**Table of transverse speed of sound, heat capacity at 300 K and shear modulus for crystals of space group P-43m**

For 14 crystals of space group P-43m, we calculated the transverse speed of sound, heat capacity at 300 K and shear modulus with PET-OMAD-S in UPET, and the results are listed in the table.

```
crystal,transverse speed of sound (km/s),isobaric heat capacity at 300 K (J/(K·mol of atoms)),shear modulus (GPa)
GeC7,8.08,10,300.3
HfTi3Ni4Sn4,2.91,24,69.9
Li4Zn4PN3,3.86,21,68.4
Al4AsP3,3.86,21,40.5
Mg4Ni3AgSb4,2.53,24,40.1
Al3InP4,3.49,21,37.5
Zn3BeSe4,2.55,23,33.5
MgZn3S4,2.78,22,27.9
In4SbP3,2.33,23,27.7
Zn4SeO3,2.18,22,27.6
MgZn3Se4,2.22,24,23.5
MgZn3Te4,1.95,24,19.7
ZnCd3Te4,1.66,24,16.1
Cu4I3Br,1.62,25,15.4
```

You will see that transverse speed of sound and shear modulus tend to rise together: where the transverse speed of sound is higher, the shear modulus is mostly higher as well. The tendency does not hold everywhere. Take Al4AsP3 and HfTi3Ni4Sn4: Al4AsP3 has the higher transverse speed of sound, 3.86 km/s against 2.91 km/s, but its shear modulus of 40.5 GPa is lower than the 69.9 GPa of HfTi3Ni4Sn4. MgZn3S4 and Mg4Ni3AgSb4 likewise do not follow the tendency. With 2.78 km/s, MgZn3S4 has the higher transverse speed of sound (compared with 2.53 km/s for Mg4Ni3AgSb4), but the shear modulus of MgZn3S4 is lower, 27.9 GPa as opposed to 40.1 GPa. Going down a group changes one element at a time in MgZn3S4 2.78 km/s, MgZn3Se4 2.22 km/s, MgZn3Te4 1.95 km/s, and the transverse speed of sound decreases at every step.